For 9 crystals that contain tungsten, the net spin moments per atom were calculated with optB86b-vdW using VASP, and the results are collected in the table below. All structures were first relaxed with PBE+D3(BJ) and then used unchanged in the calculations. Note on the mean atomic mass: it follows from the composition and is not an output of the calculations.

| crystal | structure | mean atomic mass (u) | net moment per atom (μB) |
|---|---|---|---|
| VWTe2S2 | P-6m2 | 92 | 0.159 |
| VWSe3S | P3m1 | 84 | 0.142 |
| VWSe4 | P-6m2 | 92 | 0.141 |
| VWTe2Se2 | P3m1 | 108 | 0.136 |
| VWS4 | P-6m2 | 61 | 0.117 |
| VWS4 | P-3m1 | 61 | 0.116 |
| NaTiWO4 | P3m1 | 46 | 0.098 |
| VW3Se3S5 | P3m1 | 83 | 0.062 |
| ReW3Se8 | P-6m2 | 114 | 0.000 |

The net spin moment per atom ranges from 0.000 μB for ReW3Se8 to 0.159 μB for VWTe2S2. There is no obvious connection between the mean atomic mass and the net spin moment per atom of these crystals. For VWSe3S, the mean atomic mass is 84 u and the net spin moment per atom 0.142 μB. For VW3Se3S5, the figures are 83 u and 0.062 μB, so a similar mean atomic mass comes with a clearly different net spin moment per atom.